### Calculated volume per atom and density for crystals of space group I-4m2 that contain selenium

The data cover 9 crystals of space group I-4m2 that contain selenium. For each one the table gives the volume per atom and density. We calculated them with r2SCAN, using GPAW 26.7.0.

```
crystal      volume per atom (Å³)  density (g/cm³)
GeBi2Se4                    27.59             6.93
GeSb2Se4                    26.00             5.77
ZrHfSe4                     26.78             6.05
ZnCd2Se3                    26.61             5.48
Zn3SeS2                     20.42             4.60
Cd3Te2Se                    32.79             5.67
MgScSe2I                    29.69             3.96
Sc2GeTe2Se2                 26.11             5.23
Ga2GeTe2Se2                 24.58             6.03
```

The volume per atom does not follow the density in any clear way in these data. Each density in this data set is mean atomic mass divided by volume per atom. Masses are in u and volumes in Å³. Multiplying by 1.6605 gives g/cm³. GeBi2Se4 has the highest density in the table, 6.93 g/cm³. MgScSe2I has the lowest density, 3.96 g/cm³.